Lattice parameter b and static permittivity in crystals of space group Immm

Using VASP 6.6.1 and LDA, I worked out the lattice parameter b and static permittivity of 6 crystals of space group Immm. The results are gathered in the table. No calculation lies behind the mean atomic mass. The formula fixes it.

```
crystal     b (Å)  mean atomic mass (u)  static relative permittivity
SiGe3O8    6.1124                    31                            12
Mg4CdO5    4.3106                    29                            14
Mg4ZnO5    4.1730                    24                            11
Si3GeO8    5.9439                    24                            11
SiGeSn2O8  6.3172                    39                            13
Zr2GeSnO8  6.6366                    42                            20
```

Splitting the table in two, I get a mean static permittivity of 12 for the 3 crystals that contain silicon and of 15 for the rest. I see a general tendency for the static permittivity to be higher when the mean atomic mass is higher. It is a tendency, not a law. SiGe3O8 and Mg4CdO5 break the pattern. With 31 u, SiGe3O8 has the higher mean atomic mass (against 29 u for Mg4CdO5), while its static permittivity of 12 is lower than the 14 of Mg4CdO5.